Crystals that contain tin: density of states near the Fermi level and Fermi velocity

r2SCAN+rVV10 calculations in VASP 6.6.1 gave the density of states near the Fermi level and Fermi velocity listed here for 11 crystals that contain tin. Before these calculations, the crystal structures had been relaxed with r2SCAN. Mean atomic mass is fixed by the formula and is not a result of the calculations.

```
crystal   structure  mean atomic mass (u)  DOS within 0.2 eV of the Fermi level (states/eV per atom)  mean Fermi velocity (×10⁵ m/s)
CuAu2Sn     Heusler                144.05                                                       0.26                           9.732
LiCdAuSn      F-43m                108.76                                                       0.22                          10.904
LiCdPtSn      F-43m                108.28                                                       0.26                          10.215
CuAg2Sn        P3m1                 99.50                                                       0.34                           9.721
Zr3Sn        I4/mmm                 98.10                                                       0.88                           3.524
LiZnAuSn      F-43m                 97.00                                                       0.21                          11.328
LiScAuSn      F-43m                 91.89                                                       0.50                           4.425
Cu2AgSn       F-43m                 88.42                                                       0.21                          12.614
Ni2CuSn       F-43m                 74.91                                                       0.53                           6.428
TiNi2Sn     Heusler                 70.99                                                       0.61                           3.315
LiMgPdSn      F-43m                 64.09                                                       0.26                          10.223
```

Fermi velocity and density of states near the Fermi level mostly run opposite: a higher Fermi velocity usually comes with a lower density of states near the Fermi level. Zr3Sn and TiNi2Sn are an exception. With 3.524 ×10⁵ m/s against 3.315 ×10⁵ m/s, Zr3Sn has the higher Fermi velocity, yet its density of states near the Fermi level of 0.88 states/eV per atom is higher than the 0.61 states/eV per atom of TiNi2Sn. The highest Fermi velocity belongs to Cu2AgSn at 12.614 ×10⁵ m/s, the lowest Fermi velocity to TiNi2Sn at 3.315 ×10⁵ m/s.